# Computed electron affinity and band gap for films with (11-20) faces

The table lists the electron affinity and band gap of 8 films with (11-20) faces, as calculated with PW91 in GPAW. Before these calculations, the structures were relaxed with PBEsol.

| crystal | crystal structure | film | electron affinity (eV) | band gap (eV) |
|---|---|---|---|---|
| BaCaF4(11-20) | R-3m | 8.3 Å | 1.01 | 5.51 |
| Al2AsP(11-20) | R3m | 13.8 Å | 4.47 | 0.92 |
| Zn2TeSe(11-20) | P3m1 | 8.3 Å | 3.50 | 2.03 |
| InAlSb2(11-20) | R3m | 9.0 Å | 4.00 | 0.79 |
| InN(11-20) | wurtzite | 5.3 Å | 4.83 | 0.41 |
| AlBN2(11-20) | P3m1 | 7.1 Å | 2.50 | 2.50 |
| CdS(11-20) | wurtzite | 10.3 Å | 4.33 | 1.76 |
| GaAlAs2(11-20) | R3m | 10.0 Å | 4.27 | 0.79 |

The band gap is largest for BaCaF4(11-20) and smallest for InN(11-20), with values of 5.51 eV and 0.41 eV respectively. Where the electron affinity is larger, the band gap is usually smaller. One exception is given by CdS(11-20) and InAlSb2(11-20), with values of electron affinity of 4.33 eV and 4.00 eV and values of band gap of 1.76 eV and 0.79 eV. Here the crystal with the larger electron affinity, CdS(11-20), has the larger band gap.